This section turns to 13 crystals of three elements, whose band gap and effective electron mass were computed with PBE as implemented in GPAW with local orbitals and are listed in the table that follows. Whereas the other quantities were calculated, the mean atomic mass is obtained directly from the formula of each crystal. As is usual for PBE, the calculated band gaps are likely to be somewhat smaller than measured values.

| crystal | structure | mean atomic mass (u) | band gap (eV) | electron mass (mₑ) |
|---|---|---|---|---|
| Si2CO6 | C2 | 18.24 | 6.14 | 0.68 |
| TiSiO4 | F-43m | 23.32 | 3.86 | 3.87 |
| TiSiO4 | R-3m | 23.32 | 3.11 | 1.19 |
| SiGeO4 | P2_1 | 27.45 | 4.01 | 0.67 |
| ZnSiO3 | Ibam | 28.29 | 3.39 | 0.66 |
| Si2SnC3 | P3m1 | 35.15 | 1.18 | 0.51 |
| NaInF4 | R-3m | 35.63 | 3.86 | 0.57 |
| LiAgCl2 | P4/mmm | 46.43 | 1.31 | 0.31 |
| NaAgCl2 | P4/mmm | 50.44 | 1.35 | 0.32 |
| TaSbO5 | I4mm | 54.67 | 1.56 | 0.87 |
| KHgBr3 | R3c | 95.88 | 0.42 | 0.36 |
| Sc2GeTe4 | I-4m2 | 96.13 | 0.32 | 0.50 |
| Pb4Te3Se | P3m1 | 161.32 | 1.06 | 0.28 |

Looking across the table, the effective electron mass is mostly smaller where the mean atomic mass is higher, even if this does not hold for every pair of crystals. An exception can be seen in TaSbO5 compared with Si2SnC3, since TaSbO5 has a higher mean atomic mass (54.67 u as opposed to 35.15 u) but a larger effective electron mass (0.87 mₑ as opposed to 0.51 mₑ).

The comparison of Sc2GeTe4 with LiAgCl2 gives a further exception. Here the higher mean atomic mass belongs to Sc2GeTe4 (96.13 u, against 46.43 u for LiAgCl2), while the effective electron mass of Sc2GeTe4, at 0.50 mₑ, is larger than the 0.31 mₑ found for LiAgCl2. Within this set, TiSiO4 (F-43m) has the largest effective electron mass, at 3.87 mₑ, whereas Pb4Te3Se has the smallest effective electron mass, at 0.28 mₑ. For the 6 crystals that contain oxygen, the effective electron mass averages 1.32 mₑ, whereas for the remaining crystals it averages 0.41 mₑ.